Calculated density, volume per atom and density of states near the Fermi level of crystals of space group P3m1

For each of 14 crystals of space group P3m1, the table gives the density, volume per atom and density of states near the Fermi level, computed with LDA using the SIESTA code.

| crystal | density (g/cm³) | volume per atom (Å³) | DOS within 0.2 eV of the Fermi level (states/eV per atom) |
|---|---|---|---|
| Be2BiCl | 5.51 | 19.8 | 0.1 |
| GeSn2C | 6.16 | 21.7 | 0.2 |
| SiGeSn2 | 5.12 | 27.4 | 0.2 |
| ZnGeSe | 6.29 | 19.1 | 0.3 |
| ScGaGe2Te5 | 6.22 | 26.6 | 0.3 |
| WSeS | 9.01 | 18.1 | 0.3 |
| NbRuN2 | 7.62 | 12.1 | 0.4 |
| NbSnSeS3 | 5.28 | 20.3 | 0.4 |
| TaWSe2S2 | 8.69 | 18.7 | 0.4 |
| HfWSi | 12.73 | 17.0 | 0.5 |
| NiCuSn | 8.99 | 14.8 | 0.5 |
| ReWSe3S | 9.45 | 18.7 | 0.6 |
| TiSnTe4 | 6.62 | 28.3 | 0.6 |
| ZrReTeS3 | 6.91 | 20.1 | 0.9 |

Of all the crystals here, TiSnTe4 has the largest volume per atom, at 28.3 Å³, and NbRuN2 the smallest volume per atom, at 12.1 Å³. The density and the volume per atom pull in opposite directions for most of these crystals, a higher density generally coming with a smaller volume per atom. The trend is not without exceptions. The density of ReWSe3S is higher than that of NbRuN2, 9.45 g/cm³ compared with 7.62 g/cm³, but the volume per atom of ReWSe3S is larger: 18.7 Å³ against 12.1 Å³. Because density is the mean atomic mass divided by the volume per atom, heavier atoms can compensate for a looser packing. That is what happens with ReWSe3S: its atoms average 107 u, against 55 u for NbRuN2, so it is the denser crystal despite its larger volume per atom. The same thing happens with TiSnTe4 and Be2BiCl, whose densities are 6.62 g/cm³ and 5.51 g/cm³ respectively. Despite the higher density, TiSnTe4 ends up with a volume per atom of 28.3 Å³, which is larger than the 19.8 Å³ of Be2BiCl. The mean atomic mass explains why TiSnTe4 beats Be2BiCl on density despite its larger volume per atom. At 113 u against 66 u, the heavier atoms more than make up for the room they occupy. ZnGeSe and ScGaGe2Te5 have almost the same density, 6.29 g/cm³ and 6.22 g/cm³, yet their volume per atom differs clearly: 19.1 Å³ against 26.6 Å³. The 3 crystals that contain tellurium have a mean volume per atom of 25.0 Å³, against 18.9 Å³ for the rest. Calculations of this type do not settle whether every crystal listed here can be made, and some of them are purely hypothetical.